PET-OMat-S calculations with UPET were performed for 6 rhodium-doped crystals that contain oxygen, and the resulting substitution energy and distance to the site's neighbours are given in the table.

```
crystal  crystal structure                      defect  substitution energy (eV)  mean distance to neighbours (Å)
SrTiO3              I4/mcm  Rh-doped, cell of 40 atoms                      8.74                             2.77
HfO2                P2_1/c  Rh-doped, cell of 24 atoms                      9.77                             2.17
IrO2              P4_2/mnm  Rh-doped, cell of 24 atoms                     -0.33                             2.01
TiO2              I4_1/amd  Rh-doped, cell of 30 atoms                      7.89                             2.00
LiNbO3                 R3c  Rh-doped, cell of 40 atoms                      7.91                             1.99
LiTaO3                 R3c  Rh-doped, cell of 40 atoms                      8.99                             1.98
```

With 2.77 Å, the distance to the site's neighbours of Rh-doped SrTiO3 is the largest in the set. The smallest distance to the site's neighbours, 1.98 Å, is calculated for Rh-doped LiTaO3. A clear connection between distance to the site's neighbours and substitution energy cannot be established from these data.